Films with (10-10) faces: electron affinity, ionisation energy and band gap

We calculate the electron affinity, ionisation energy and band gap of 7 films with (10-10) faces with PBEsol in GPAW 26.7.0, and the following table reports the results. A relaxation with PBE precedes these calculations and fixes the crystal structures.

```
crystal        crystal structure              film  electron affinity (eV)  ionisation energy (eV)  band gap (eV)
SiO2(10-10)               P3_121            15.9 Å                   4.977                    7.49            2.5
GaN(10-10)              wurtzite            11.2 Å                   4.257                    5.76            1.5
AlN(10-10)              wurtzite             8.1 Å                   3.165                    5.69            2.5
CsInI2(10-10)              P-3m1            13.4 Å                   2.776                    5.18            2.4
SiC(10-10)                P6_3mc  10.7 Å, H-capped                   2.515                    4.96            2.4
CuCl(10-10)             wurtzite            10.0 Å                   3.794                    4.95            1.2
Si(10-10)               P6_3/mmc  10.0 Å, H-capped                   3.810                    4.54            0.7
```

As a rule, though not without exception, the crystals with the larger band gap also show the higher ionisation energy. Compare CsInI2(10-10) with GaN(10-10). The band gap of CsInI2(10-10) is larger (2.4 eV against 1.5 eV), while its ionisation energy is lower (5.18 eV against 5.76 eV).